## Table of minimum direct gap and effective electron mass for crystals that contain germanium

This table reports the minimum direct gap and effective electron mass of 16 crystals that contain germanium, calculated with PBE using GPAW. As for the mean atomic mass, it is fixed by the formula and does not depend on the calculations.

```
crystal      structure  minimum direct gap (eV)  mean atomic mass (u)  electron mass (mₑ)
GeSn2N4         P2_1/m                    0.369                    52                0.11
Ge8Te3Se3S2       Pmm2                    0.530                    79                0.21
CsRbGe2Br6      P4/mmm                    0.727                    84                0.14
Sc2GeSe4         I-4m2                    0.734                    68                0.47
Cs2GePbI6       P4/mmm                    0.835                   131                0.18
HfSiGe4N8         C2/m                    0.878                    44                0.18
SiGeSn2O8           Pm                    1.221                    39                0.22
GeSnSe4            I-4                    1.416                    85                0.27
BaMoGeO6          P312                    1.648                    45                0.80
Na2In2GeS6          Cc                    2.240                    49                0.29
ZrGeO4        P2_12_12                    2.851                    38                0.51
GeSiO3            Amm2                    2.998                    30                0.58
GePbCl4           R-3m                    3.064                    70                0.53
Si3Ge3N8            Cc                    3.189                    30                0.38
Si5GeN8            I-4                    3.699                    23                0.82
Al4GeO8           C2/m                    3.762                    24                0.41
```

Of all entries, GeSn2N4 has the smallest minimum direct gap at 0.369 eV, whereas Al4GeO8 reaches 3.762 eV, the largest minimum direct gap listed. Moving to entries with a larger minimum direct gap, one usually finds that the effective electron mass is larger as well.

This does not hold for Si3Ge3N8 compared with BaMoGeO6. With a larger minimum direct gap, 3.189 eV versus 1.648 eV, Si3Ge3N8 nonetheless has a smaller effective electron mass, 0.38 mₑ versus 0.80 mₑ. Averaged over the 3 entries that contain selenium, the minimum direct gap is 0.893 eV, whereas the remaining crystals average 2.114 eV. For CsRbGe2Br6 and Sc2GeSe4, the minimum direct gap is nearly identical (0.727 eV and 0.734 eV), whereas the effective electron mass differs markedly (0.14 mₑ and 0.47 mₑ).